# Lattice parameter a, density and minimum direct gap: calculated values for crystals of space group P-62m

For 9 crystals of space group P-62m, the lattice parameter a, density and minimum direct gap were calculated with PBEsol in CP2K. The results are listed in the table below.

```
crystal     a (Å)  density (g/cm³)  minimum direct gap (eV)
Ba2H3NO6    6.975             4.01                    2.621
PbBPF10    10.303             3.97                    5.923
Sr2H3NO6    6.623             3.55                    3.188
SrP         8.037             3.52                    1.140
Ca2AsH3O6   6.615             3.25                    0.843
BaBPF10    10.545             3.08                    7.190
SrBPF10    10.102             3.02                    7.164
CaBPF10     9.778             2.84                    7.130
CaLiP       6.917             2.28                    1.250
```

Of the crystals listed, BaBPF10 has the largest minimum direct gap, 7.190 eV, and Ca2AsH3O6 has the smallest, 0.843 eV. As a rule, a larger minimum direct gap goes with a larger lattice parameter a, though not in every case.

The tendency does not hold for Sr2H3NO6 and SrP. The minimum direct gap of Sr2H3NO6, 3.188 eV, is larger than that of SrP, 1.140 eV, but its lattice parameter a, 6.623 Å, is smaller than the 8.037 Å of SrP. Among the 4 crystals that contain boron, the minimum direct gap averages 6.852 eV, and among the others it averages 1.808 eV. In the series CaBPF10 7.130 eV, SrBPF10 7.164 eV, BaBPF10 7.190 eV, one element is replaced at each step by the next element down its group, and the minimum direct gap increases every time.